## Results for crystals that contain chlorine: density and volume per atom

The values below were calculated, not measured. They cover density and volume per atom for 19 crystals that contain chlorine and were obtained with PBE in VASP. Unlike the other columns, the mean atomic mass followed directly from the formula.

```
crystal           structure  density (g/cm³)  mean atomic mass (u)  volume per atom (Å³)
WCl               CsCl type             12.3                   110                  14.8
Zr2Cl                 Pn-3m              4.5                    73                  27.0
AgCl                   Imm2              5.4                    72                  22.1
HfCl7                 Fm-3m              4.5                    53                  19.6
WHCl6                 I-42m              3.2                    50                  25.9
NaSnCl3    cubic perovskite              2.4                    50                  34.4
GeCl3                 Pm-3n              3.6                    45                  20.7
Ti2Cl                 P-3m1              3.7                    44                  19.4
CaAlBrCl3              P3m1              2.4                    42                  29.5
Ti2Cl3                 R-3c              3.7                    40                  18.0
Ti2CCl2              I4/mmm              3.6                    36                  16.4
Si4Cl                 P-43m              2.4                    30                  20.8
NaCl                  P-3m1              2.1                    29                  23.3
Al3Cl                P4/mmm              2.5                    29                  19.0
Al3Cl                  R-3m              2.4                    29                  20.4
Na2ClF                 R-3m              2.4                    25                  17.7
Li3ScCl3             P6_3mc              2.0                    25                  20.0
KH2Cl3                P-6m2              1.7                    25                  23.8
LiCl                   P2_1              1.6                    21                  21.8
```

A tendency showed between density and mean atomic mass: the two mostly rose together. Ti2CCl2 and NaSnCl3 did not fit the tendency. Ti2CCl2 had the higher density, 3.6 g/cm³ against 2.4 g/cm³, and still the lower mean atomic mass, 36 u against 50 u.

Density is the mean atomic mass divided by the volume per atom. For NaSnCl3 the volume per atom was 34.4 Å³, against 16.4 Å³ for Ti2CCl2, which made NaSnCl3 less dense despite its heavier atoms. The highest density was found for WCl, at 12.3 g/cm³. The lowest density was that of LiCl, at 1.6 g/cm³. PBE usually gives volumes slightly larger than measured, and so densities slightly too low.